The table holds calculated volume per atom and formation energy for 9 crystals that contain tungsten. All runs used rev-vdW-DF2 in VASP.

| crystal | structure | volume per atom (Å³) | formation energy (eV/atom) |
|---|---|---|---|
| VWSeS3 | P3m1 | 18.117 | −0.896 |
| W2SeS3 | P-3m1 | 18.616 | −0.856 |
| Re2W2Se7S | P3m1 | 20.027 | −0.355 |
| WMo3Se7S | P3m1 | 20.177 | −0.690 |
| WMoSe4 | Amm2 | 20.578 | −0.617 |
| NbWSe3S | P3m1 | 20.586 | −0.796 |
| W2Mo2Te5Se3 | P3m1 | 23.508 | −0.305 |
| TiWMo2Te8 | Cm | 25.550 | −0.267 |
| TaW2MoTe8 | Pmm2 | 25.662 | −0.163 |

The formation energy is highest for TaW2MoTe8 and lowest for VWSeS3, at −0.163 eV/atom and −0.896 eV/atom respectively. The formation energy and the volume per atom tend to rise together in this table. Compare Re2W2Se7S with NbWSe3S: Re2W2Se7S has the higher formation energy (−0.355 eV/atom versus −0.796 eV/atom), but a volume per atom (20.027 Å³) that is smaller than that of NbWSe3S (20.586 Å³). The 3 crystals that contain tellurium have a mean formation energy of −0.245 eV/atom. The others average −0.702 eV/atom.